Crystals that contain tin, calculated effective hole mass, effective electron mass and density

This table holds calculated effective hole mass, effective electron mass and density for 6 crystals that contain tin. The method is PBEsol, and the program is the unnamed code.

```json
[
  {"crystal": "Hf3SnO8", "structure": "Amm2", "hole mass (mₑ)": 1.45, "electron mass (mₑ)": 0.518, "density (g/cm³)": 9.74},
  {"crystal": "SiGeSn2O8", "structure": "Immm", "hole mass (mₑ)": 1.35, "electron mass (mₑ)": 0.227, "density (g/cm³)": 6.24},
  {"crystal": "Zn4Cd3SnO8", "structure": "Cm", "hole mass (mₑ)": 0.99, "electron mass (mₑ)": 0.745, "density (g/cm³)": 6.40},
  {"crystal": "Zr2Hf2SnO10", "structure": "R-3m", "hole mass (mₑ)": 0.86, "electron mass (mₑ)": 2.107, "density (g/cm³)": 8.38},
  {"crystal": "LiGaSnS4", "structure": "I-4", "hole mass (mₑ)": 0.81, "electron mass (mₑ)": 0.350, "density (g/cm³)": 3.37},
  {"crystal": "Be2SiSnP4", "structure": "I-4", "hole mass (mₑ)": 0.26, "electron mass (mₑ)": 0.319, "density (g/cm³)": 3.34}
]
```

The density is mostly higher where the effective hole mass is larger. Against this tendency, the effective hole mass of SiGeSn2O8 exceeds that of Zr2Hf2SnO10 (1.35 mₑ against 0.86 mₑ), while its density is lower: 6.24 g/cm³ against 8.38 g/cm³. Density ranges from 3.34 g/cm³ for Be2SiSnP4 to 9.74 g/cm³ for Hf3SnO8.